## Calculated density of states near the Fermi level and mean nearest-neighbour distance for crystals of space group I4mm

The 8 crystals of space group I4mm in the table come with their density of states near the Fermi level and mean nearest-neighbour distance. These are PBE results from CP2K. Note on the mass column: these values come from the formulas, not from the calculations.

| crystal | DOS within 0.2 eV of the Fermi level (states/eV per atom) | mean nearest-neighbour distance (Å) | mean atomic mass (u) |
|---|---|---|---|
| VMoO5 | 0.3 | 1.824 | 32 |
| ZrMoS5 | 0.5 | 2.303 | 50 |
| CoNiRuSi6 | 0.4 | 2.346 | 43 |
| TiPbTeO2 | 0.3 | 2.346 | 83 |
| Ti2NbCN2 | 0.3 | 2.116 | 38 |
| ZrHf2Nb2N5 | 0.4 | 2.233 | 70 |
| In2Ni3Au | 0.7 | 2.558 | 100 |
| TiTaNbSi3 | 0.6 | 2.548 | 68 |

In this table, mean nearest-neighbour distance and density of states near the Fermi level tend to rise together. Compare TiPbTeO2 (mean nearest-neighbour distance 2.346 Å, density of states near the Fermi level 0.3 states/eV per atom) with ZrHf2Nb2N5 (mean nearest-neighbour distance 2.233 Å, density of states near the Fermi level 0.4 states/eV per atom). Here the crystal with the larger mean nearest-neighbour distance has the lower density of states near the Fermi level.